Below, 8 crystals of space group Pmm2 that contain arsenic are listed together with their lattice parameter a, band gap and formation energy. All values were obtained from calculations with PBE in ABINIT 10.8.3.

```
crystal    a (Å)  band gap (eV)  formation energy (eV/atom)
GaSbAsN    3.565            0.0                      0.2506
Ca2Li2AsP  4.054            0.3                     -0.9126
Sr2Li2AsP  4.301            0.7                     -0.9389
AlInAsP    4.109            0.9                     -0.3795
Ba2Li2AsP  4.478            0.7                     -0.9431
Ca3SbAs    4.786            0.8                     -0.9244
GaInAsN    3.605            0.0                      0.0328
AlGaAsN    3.531            0.0                     -0.3340
```

As a rule, crystals whose lattice parameter a is larger have a lower formation energy. The tendency is not followed by GaSbAsN and AlGaAsN. Although the lattice parameter a of GaSbAsN is larger (3.565 Å against 3.531 Å), its formation energy is higher than that of AlGaAsN (0.2506 eV/atom against -0.3340 eV/atom). GaSbAsN and AlGaAsN have nearly the same lattice parameter a (3.565 Å and 3.531 Å), but clearly different values of formation energy (0.2506 eV/atom and -0.3340 eV/atom).

Measured band gaps are usually larger than those calculated with PBE.